Band gap and surface energy were calculated for 15 films with (100) faces that contain oxygen with PBEsol in Quantum ESPRESSO and are collected below.

```
crystal,crystal structure,film,band gap (eV),surface energy (J/m²)
Ga2O3(100),C2/m,11.9 Å,2.2,0.6
TiO2(100),P4_2/mnm,13.8 Å,2.2,0.8
KLaTiO4(100),P4/nmm,9.5 Å,2.5,0.9
NbGaO4(100),I-4m2,7.6 Å,3.0,0.6
RuO2(100),rutile,6.7 Å,0.0,1.7
Ti2O3(100),Pnma,15.6 Å,0.0,1.6
GeO2(100),P4_12_12,7.5 Å,2.7,0.4
TiO(100),C2/m,12.3 Å,0.0,2.3
CaLaAlO4(100),I4mm,3.7 Å,3.2,1.1
SiO2(100),P4_32_12,10.1 Å,2.3,2.0
AgBiTeO(100),P4/nmm,6.1 Å,0.0,0.6
Nb2SeCO2(100),P2_1,5.4 Å,1.0,0.8
Ag2GeO3(100),Pmmn,7.6 Å,0.0,0.7
PbO2(100),rutile,12.5 Å,0.3,0.8
SrHfO3(100),I4/mcm,11.4 Å,4.0,1.3
```

Of all entries, TiO(100) has the highest surface energy and GeO2(100) the lowest (2.3 J/m² and 0.4 J/m²). In this set, band gap does not follow surface energy in any clear way.